Point defects in crystals that contain silicon compared by distance to the site's neighbours, change in volume per atom and density of states near the Fermi level

For 16 point defects in crystals that contain silicon, the following table gives the distance to the site's neighbours, change in volume per atom and density of states near the Fermi level. All values were calculated with PBE, using VASP 6.6.1.

| crystal | crystal structure | defect | mean distance to neighbours (Å) | change in volume (%) | DOS within 0.4 eV of the Fermi level (states/eV per atom) |
|---|---|---|---|---|---|
| ZrTiSi2 | Pmn2_1 | 25% Hf | 2.77 | -0.487 | 0.378 |
| Si3C | P3m1 | O-doped, cell of 36 atoms | 2.17 | -0.210 | 0.185 |
| WSiGe | I4mm | Al-doped, cell of 27 atoms | 2.69 | -0.120 | 0.220 |
| ZnSiSb2 | P3m1 | 11.1% Ga | 2.74 | 0.103 | 0.255 |
| PdSi | Pnma | 6.25% Ga | 2.65 | 0.389 | 0.273 |
| Si2GeC | R3m | Al-doped, cell of 32 atoms | 2.12 | 0.633 | 0.157 |
| TiSi2 | Fddd | 4.17% Ga | 2.71 | 0.689 | 0.393 |
| Si3GeSnC3 | Pm | 8.33% B | 2.01 | 0.889 | 0.080 |
| LaInPtSi2 | Pmm2 | 12.5% Ge | 2.69 | 0.989 | 0.356 |
| ZnSiAs2 | R3m | 25% Ga | 2.49 | 1.119 | 0.191 |
| TaSiAs | P4/nmm | 12.5% Zr | 2.75 | 1.254 | 0.255 |
| HfTiMo2Si4 | Pmm2 | 25% Ge | 2.89 | 1.835 | 0.624 |
| Si2Ge5Sn | R3m | 12.5% Sb | 2.74 | 2.499 | 0.116 |
| Si3Ge | C2 | 25% Sb | 2.65 | 2.811 | 0.251 |
| CoNiSi4 | Pmmn | Pt-doped, cell of 24 atoms | 2.48 | 3.607 | 0.190 |
| NiIrSi2 | Pmm2 | 16.7% Sn | 2.65 | 6.787 | 0.350 |

No crystal in the table exceeds HfTiMo2Si4 with 25% Ge in distance to the site's neighbours, which reaches 2.89 Å there, and none falls below Si3GeSnC3 with 8.33% B, at 2.01 Å. Crystals with a higher density of states near the Fermi level mostly have a larger distance to the site's neighbours as well. An exception is PdSi with 6.25% Ga: its density of states near the Fermi level is higher than that of Si2Ge5Sn with 12.5% Sb (0.273 states/eV per atom against 0.116 states/eV per atom), yet its distance to the site's neighbours is smaller (2.65 Å against 2.74 Å). Averaged over the 3 crystals that contain carbon, the distance to the site's neighbours is 2.10 Å. Over the remaining crystals it is 2.68 Å.